### Results for crystals of three elements: linear thermal expansion coefficient at 300 K, mean nearest-neighbour distance, Grüneisen parameter and Young's modulus

The table lists the linear thermal expansion coefficient at 300 K, mean nearest-neighbour distance, Grüneisen parameter and Young's modulus of 6 crystals of three elements, calculated with PBEsol in VASP 6.6.1.

| crystal | structure | linear thermal expansion at 300 K (×10⁻⁶/K) | mean nearest-neighbour distance (Å) | Grüneisen parameter at 300 K | Young's modulus (GPa) |
|---|---|---|---|---|---|
| InB3N4 | P-43m | 4.7 | 1.70 | 1.38 | 383.49 |
| HfAlPd2 | P6_3/mmc | 9.0 | 2.62 | 1.92 | 161.06 |
| LiAg2Ge | Heusler | 23.4 | 2.73 | 2.27 | 73.15 |
| Mg2AuRh | P4/mmm | 13.5 | 2.74 | 1.90 | 143.45 |
| Cd3HgTe4 | P-43m | 5.5 | 2.81 | 0.58 | 37.49 |
| KNa3Cl4 | Pm-3m | 43.0 | 2.91 | 1.86 | 33.30 |

A higher Young's modulus mostly goes with a smaller mean nearest-neighbour distance. Compare Mg2AuRh and LiAg2Ge: Young's modulus 143.45 GPa and 73.15 GPa, mean nearest-neighbour distance 2.74 Å and 2.73 Å. Despite the higher Young's modulus, Mg2AuRh has the larger mean nearest-neighbour distance. The largest mean nearest-neighbour distance belongs to KNa3Cl4 and the smallest mean nearest-neighbour distance to InB3N4.